For 8 films that contain copper, the work function and density of states near the Fermi level were calculated with r2SCAN, using VASP, and are given in the following table. Before these calculations, the structures were relaxed with LDA.

```
crystal         crystal structure                    film  work function (eV)  DOS within 0.2 eV of the Fermi level (states/eV per atom)
CrCuSe2(11-20)                R3m                   5.5 Å                5.11                                                      0.353
Al2CuAg(110)                    –  8 Å, Ag at the surface                4.37                                                      0.355
CuSn(10-10)             NiAs type                  14.1 Å                4.48                                                      0.391
NiCu4(100)                   C2/m                  10.7 Å                4.64                                                      0.456
Ti3AlCu2(010)                Pmmn                  12.5 Å                3.65                                                      0.716
CuPt(10-11)                  R-3m                   4.6 Å                5.46                                                      0.747
Co4Cu(001)                   Immm                  18.2 Å                4.22                                                      0.761
NiCu(001)                       –  8 Å, Cu at the surface                4.67                                                      1.157
```

With respect to the work function, the extremes are CuPt(10-11) at 5.46 eV and Ti3AlCu2(010) at 3.65 eV. Within this table, the work function and the density of states near the Fermi level show no clear relation. Although the work function of NiCu4(100) (4.64 eV) is close to that of NiCu(001) (4.67 eV), their density of states near the Fermi level differs markedly: 0.456 states/eV per atom against 1.157 states/eV per atom.